## Computed values: outward shift of the neighbours, density of states near the Fermi level and defect formation energy of point defects in crystals that contain indium

Here are 14 point defects in crystals that contain indium. For each one the table gives the outward shift of the neighbours, density of states near the Fermi level and defect formation energy. These are calculated values, from PBEsol runs in the unnamed plane-wave code.

| crystal | crystal structure | defect | mean outward shift of neighbours (Å) | DOS within 0.4 eV of the Fermi level (states/eV per atom) | defect formation energy (eV) |
|---|---|---|---|---|---|
| InBP2 | P3m1 | In-on-B antisite, cell of 36 atoms | 0.40 | 0.1 | -0.87 |
| InBiSbAs | R3m | Bi-on-As antisite, cell of 28 atoms | 0.22 | 0.5 | -0.05 |
| GaInP2 | R-3m | P vacancy, cell of 27 atoms | 0.17 | 0.3 | -0.20 |
| Ga4In2Sb3P3 | Pmm2 | Sb-on-In antisite, cell of 24 atoms | 0.12 | 0.2 | 1.45 |
| In4BSb3As2 | R3m | In-on-As antisite (site 2 of 2), cell of 30 atoms | 0.08 | 0.2 | 1.84 |
| Sc6In2O | Fm-3m | Sc vacancy, cell of 35 atoms | 0.06 | 1.0 | 1.45 |
| Zr3AlIn2 | P4/mmm | Al-on-Zr antisite (next to 8 In and 4 Zr), cell of 24 atoms | -0.01 | 0.6 | 0.56 |
| YIn5Co | P4/mmm | In-on-Y antisite, cell of 28 atoms | -0.01 | 0.5 | 3.14 |
| In3Cu8Sn | R3m | In vacancy (next to 12 Cu and 4 In), cell of 35 atoms | -0.09 | 0.3 | 0.73 |
| Ac3In | P6_3/mmc | Ac vacancy, cell of 23 atoms | -0.10 | 1.1 | 0.86 |
| Ga3In5Ir4 | P-43m | Ga-on-In antisite (site 3 of 3), cell of 48 atoms | -0.14 | 0.5 | -0.67 |
| Ca2In8Ag | P4/mmm | Ag vacancy, cell of 43 atoms | -0.16 | 0.4 | 0.42 |
| Y3Sc2InP6 | P3m1 | P-on-Y antisite (site 3 of 3), cell of 48 atoms | -0.18 | 0.2 | 4.47 |
| In2AsN | R3m | As vacancy, cell of 51 atoms | -0.20 | 0.2 | -0.20 |

Sorting by outward shift of the neighbours does not sort by defect formation energy. In this set they seem unrelated. 3 crystals in the table contain antimony. Their mean outward shift of the neighbours is 0.14 Å. The rest average -0.02 Å. The defects are neutral. Their energies are for atoms exchanged with the pure elements.